Below you will find 7 crystals that contain rubidium. Their band gap and volume per atom were calculated with PBEsol, and Quantum ESPRESSO was the program used.

| crystal | structure | band gap (eV) | volume per atom (Å³) |
|---|---|---|---|
| RbOs2C6 | Fd-3m | 0.00 | 18.93 |
| RbPb2I5 | I4/mcm | 1.88 | 37.89 |
| RbLiTa2O6 | Fm-3m | 2.18 | 12.61 |
| RbSrCO3F | P-6m2 | 4.24 | 16.34 |
| Rb2ZnF4 | I4/mmm | 4.36 | 16.57 |
| Rb2SrZnF6 | P4/mmm | 4.48 | 17.55 |
| Rb2KBiF6 | Fm-3m | 4.73 | 21.33 |

In this set of crystals, the band gap does not tell us much about the volume per atom. The two show no clear connection. Looking down the column, RbPb2I5 has the largest volume per atom in the table (37.89 Å³), while RbLiTa2O6 has the smallest (12.61 Å³).